Listed here are the distance to the site's neighbours, maximum gap near the Fermi level and change in volume per atom of 8 point defects in crystals that contain antimony, as obtained from PBE+D3(BJ) calculations run in GPAW 26.7.0.

```json
[
  {"crystal": "SbAsF6", "crystal structure": "Pm", "defect": "Si-doped, cell of 32 atoms", "mean distance to neighbours (Å)": 1.63, "max. gap near the Fermi level (eV)": 1.750, "change in volume (%)": 0.242},
  {"crystal": "SbSBr", "crystal structure": "Pnma", "defect": "Se-doped, cell of 24 atoms", "mean distance to neighbours (Å)": 2.72, "max. gap near the Fermi level (eV)": 1.565, "change in volume (%)": 1.097},
  {"crystal": "SbSeI", "crystal structure": "Pnma", "defect": "12.5% Mg", "mean distance to neighbours (Å)": 2.77, "max. gap near the Fermi level (eV)": 1.408, "change in volume (%)": -0.415},
  {"crystal": "BaCdSbF", "crystal structure": "P4/nmm", "defect": "25% Te", "mean distance to neighbours (Å)": 3.00, "max. gap near the Fermi level (eV)": 0.278, "change in volume (%)": 0.962},
  {"crystal": "Sb2SeSI2", "crystal structure": "Pmc2_1", "defect": "Bi-doped, cell of 24 atoms", "mean distance to neighbours (Å)": 3.01, "max. gap near the Fermi level (eV)": 0.527, "change in volume (%)": 1.694},
  {"crystal": "BiSbTeSe2", "crystal structure": "R3m", "defect": "25% As", "mean distance to neighbours (Å)": 3.02, "max. gap near the Fermi level (eV)": 0.245, "change in volume (%)": -3.165},
  {"crystal": "YBi2SbS6", "crystal structure": "Cm", "defect": "8.33% Br", "mean distance to neighbours (Å)": 3.08, "max. gap near the Fermi level (eV)": 0.877, "change in volume (%)": 2.843},
  {"crystal": "Sb2TeSe2", "crystal structure": "R3m", "defect": "25% I, −1% biaxial strain in the (0001) plane", "mean distance to neighbours (Å)": 3.13, "max. gap near the Fermi level (eV)": 0.276, "change in volume (%)": 1.577}
]
```

The largest maximum gap near the Fermi level in the table belongs to Si-doped SbAsF6, at 1.750 eV. The smallest belongs to BiSbTeSe2 with 25% As, at 0.245 eV. On the whole, a larger maximum gap near the Fermi level goes together with a smaller distance to the site's neighbours in this table. Compare YBi2SbS6 with 8.33% Br with BaCdSbF with 25% Te. The maximum gap near the Fermi level of YBi2SbS6 with 8.33% Br is larger (0.877 eV against 0.278 eV), while its distance to the site's neighbours is larger (3.08 Å against 3.00 Å), contrary to the tendency.